**Crystals of three elements compared by densities of states near the Fermi level**

Using CP2K and PBEsol, I worked out the densities of states near the Fermi level of 10 crystals of three elements. The results are gathered in the table. The atomic positions and cells had been relaxed with PBE+D3(BJ) before I ran these calculations. Unlike the other values, the mean atomic mass comes straight from the chemical formula.

```
crystal  structure  mean atomic mass (u)  DOS within 0.2 eV of the Fermi level (states/eV per atom)
HfTaSe4       P2/m                112.55                                                      0.346
VWS4         P-6m2                 60.50                                                      0.347
PtIrO4       P-3m1                 75.22                                                      0.435
SbPS4         P3m1                 46.83                                                      0.488
TaSbS4        P3m1                 71.83                                                      0.533
TaPtSe4       P2/m                115.32                                                      0.562
TiMoS4          Cm                 45.34                                                      0.569
SnTeSe       P-6m2                108.43                                                      0.571
TiTeSe         R3m                 84.81                                                      0.581
TaPC2          R3m                 58.99                                                      0.719
```

I looked for a link between the mean atomic mass and the density of states near the Fermi level in these crystals and did not find a clear one.